# Calculated formation energy and mean nearest-neighbour distance for crystals of three elements

The values below were calculated, not measured. They cover formation energy and mean nearest-neighbour distance for 18 crystals of three elements and were obtained with PBEsol in VASP 6.6.1. The mean atomic mass was not calculated but followed from the formula.

```
crystal    structure  mean atomic mass (u)  formation energy (eV/atom)  mean nearest-neighbour distance (Å)
ZnCN2          I-42d                 26.35                       -0.12                                1.416
Hf4TeS7          R3m                 88.83                       -1.49                                2.554
LaScO3          C2/m                 46.37                       -3.56                                2.100
TaPF            Cmmm                 76.97                       -1.05                                2.268
AlIn3O6           Cm                 46.74                       -1.92                                1.966
ZrTiSi2       Pmc2_1                 48.82                       -0.90                                2.529
Ta3NbSe10         Pm                101.82                       -0.38                                2.473
Na2GaIn        F-43m                 57.63                       -0.09                                3.065
Ga3AsN2           R3                 52.02                       -0.22                                2.044
FeCo3S8          R-3                 40.76                       -0.56                                2.207
Pb2TeSe         Pmmm                155.24                       -0.44                                3.091
VWN2            C2/c                 65.70                       -0.87                                2.101
Zr2HfSe6       P-3m1                 92.75                       -1.02                                2.763
Zr3Hf5S4          Cm                107.86                       -1.13                                2.597
Al2B3N5          R3m                 15.64                       -1.09                                1.622
Hf2N2O            P2                 80.20                       -2.30                                2.073
Al6CoNi        P-6m2                 34.94                       -0.35                                2.417
Ta4CN3          Fmm2                 97.23                       -1.11                                2.213
```

In formation energy, the table spanned -3.56 eV/atom (LaScO3) to -0.09 eV/atom (Na2GaIn). The mean nearest-neighbour distance and the formation energy did not follow each other in any clear way here. The 3 crystals that contain oxygen had a mean formation energy of -2.59 eV/atom, the others one of -0.72 eV/atom. LaScO3 and VWN2 had nearly the same mean nearest-neighbour distance (2.100 Å and 2.101 Å) but clearly different formation energy: -3.56 eV/atom against -0.87 eV/atom.